We calculated the volume per atom and density of 15 elemental crystals with r2SCAN in VASP, and the results are listed below.

```
crystal  structure  volume per atom (Å³)  density (g/cm³)
Co          P3_121                  11.4              8.6
Zn             fcc                  14.3              7.6
P             R-3m                  14.4              3.6
Bi             bcc                  31.1             11.2
Co        I4_1/amd                  11.9              8.2
Tl           Pm-3m                  32.2             10.5
Cr            Cmce                  11.8              7.3
Gd           Pm-3m                  34.5              7.6
K             Cmce                  80.3              0.8
Au         diamond                  28.2             11.6
Ga            R-3m                  19.0              6.1
Ag           Pm-3n                  17.8             10.0
Nb          P6/mmm                  19.2              8.0
Ba            Cmce                  68.5              3.3
Pd            Fmmm                  16.3             10.9
```

The density does not follow the volume per atom in any obvious way across this set of crystals. We can write the density as the mean atomic mass divided by the volume per atom. When the mass is in u and the volume in Å³, this ratio multiplied by 1.6605 gives g/cm³. The density ranges from 0.8 g/cm³ for K up to 11.6 g/cm³ for Au.